Calculated lattice parameter a and density of crystals of space group P-4m2

This table gives lattice parameter a and density for 8 crystals of space group P-4m2. The values are not measured. They were calculated with r2SCAN+D4, using the unnamed code.

\begin{tabular}{lrr}
\hline
crystal & a (Å) & density (g/cm³) \\
\hline
In2O3 & 3.6659 & 6.60 \\
Bi2SI2O & 4.2912 & 7.21 \\
GaInN2 & 3.3296 & 6.66 \\
GaAlAs2 & 3.9989 & 4.53 \\
Bi2SCl2O & 4.1989 & 6.83 \\
AlGa2AsN4 & 3.2041 & 5.14 \\
Bi2SBr2O & 4.2370 & 7.34 \\
CdHg3Te4 & 4.6443 & 7.26 \\
\hline
\end{tabular}

Among these crystals, the lattice parameter a ranges from 3.2041 Å for AlGa2AsN4 to 4.6443 Å for CdHg3Te4. In general, the density is higher where the lattice parameter a is larger, although there are exceptions. The tendency does not hold for GaAlAs2 and GaInN2. For GaAlAs2, the lattice parameter a is 3.9989 Å and the density is 4.53 g/cm³. For GaInN2, they are 3.3296 Å and 6.66 g/cm³. So GaAlAs2 has the larger lattice parameter a but the lower density. The mean lattice parameter a is 3.5109 Å for the 3 crystals that contain gallium and 4.2075 Å for the crystals that do not. Whether each of these crystals can be made is not something this kind of calculation can tell. Some of them exist only on paper.